## Band gap and lattice parameter c of crystals of space group P-42m

The table lists the band gap and lattice parameter c of 8 crystals of space group P-42m, as calculated with WC in SIESTA. Mean atomic masses are taken from the formulas and are not results of the calculations.

| crystal | band gap (eV) | mean atomic mass (u) | c (Å) |
|---|---|---|---|
| Cu2AuAsS4 | 0.000 | 66 | 5.2812 |
| Ag2AuAsS4 | 0.000 | 77 | 5.6914 |
| Zn2CdP2 | 0.000 | 61 | 5.8690 |
| Li2AuAsS4 | 0.169 | 52 | 5.4877 |
| Zr2HfTiSe8 | 0.195 | 87 | 6.4072 |
| Zr2HfTiS8 | 0.529 | 55 | 6.1009 |
| Al4Sb2AsP | 0.613 | 57 | 5.9038 |
| MgZn2CdSe4 | 1.334 | 73 | 5.9460 |

In general, the band gap is larger where the lattice parameter c is larger. This does not hold for every pair. Zn2CdP2 has a larger lattice parameter c than Li2AuAsS4 (5.8690 Å against 5.4877 Å), but a smaller band gap (0.000 eV against 0.169 eV).